## Volume per atom and formation energy of crystals of space group Pm-3m that contain silicon

The table covers 11 crystals of space group Pm-3m that contain silicon. Its columns give the volume per atom and formation energy, as calculated with PBEsol in VASP.

\begin{tabular}{lrr}
\hline
crystal & volume per atom (Å³) & formation energy (eV/atom) \\
\hline
Mg3SiO & 14.66 & -1.068 \\
CoNi3Si8 & 12.81 & -0.517 \\
NiRu3Si8 & 14.35 & -0.378 \\
Ni3PtSi8 & 13.83 & -0.446 \\
NiIr3Si8 & 14.67 & -0.559 \\
Ti3CoSi8 & 16.10 & -0.196 \\
Co3RuSi8 & 13.08 & -0.506 \\
Mg8Si3Ge & 21.16 & -0.190 \\
CoRu3Si8 & 14.24 & -0.381 \\
Mg8SiSn3 & 24.36 & -0.189 \\
Si3Bi5 & 27.10 & 0.385 \\
\hline
\end{tabular}

Si3Bi5 has the largest volume per atom in the table (27.10 Å³). The smallest belongs to CoNi3Si8 (12.81 Å³). Most crystals with a higher formation energy also show a larger volume per atom. Ni3PtSi8 and Mg3SiO are an exception. Ni3PtSi8 has the higher formation energy (−0.446 eV/atom against −1.068 eV/atom). Yet its volume per atom is smaller, at 13.83 Å³ against 14.66 Å³. Averaged over the 4 crystals that contain nickel, the volume per atom is 13.91 Å³. Averaged over the others, it is 18.67 Å³.